### Computed density, formation energy and mean nearest-neighbour distance for a set of crystals of space group P6_3/mmc

This section reports the density, formation energy and mean nearest-neighbour distance of 10 crystals of space group P6_3/mmc. The values were calculated with VASP, using revTPSS. The mean atomic mass in the table is not a calculated result but follows from the chemical formula.

```
crystal  density (g/cm³)  formation energy (eV/atom)  mean nearest-neighbour distance (Å)  mean atomic mass (u)
Ti2Sn               6.69                      −0.450                                 2.74                 71.48
Mn2Sn               8.23                       0.044                                 2.61                 76.20
Zr2AlC              5.35                      −0.764                                 2.48                 55.36
NaLiS2              1.99                      −0.950                                 2.44                 23.51
TiMn2               7.18                      −0.275                                 2.44                 52.58
CuSe                6.00                       0.005                                 2.36                 71.26
Ni2Ge               9.42                      −0.380                                 2.35                 63.34
Ta2GaC             13.15                      −0.626                                 2.33                110.91
GaMo2C              8.70                      −0.213                                 2.27                 68.41
HfC                10.82                      −0.783                                 2.21                 95.25
```

When the formation energy is compared with the mean nearest-neighbour distance across the table, no systematic trend emerges. The lowest formation energy was calculated for NaLiS2, −0.950 eV/atom, whereas Mn2Sn reaches the highest formation energy in the set, 0.044 eV/atom.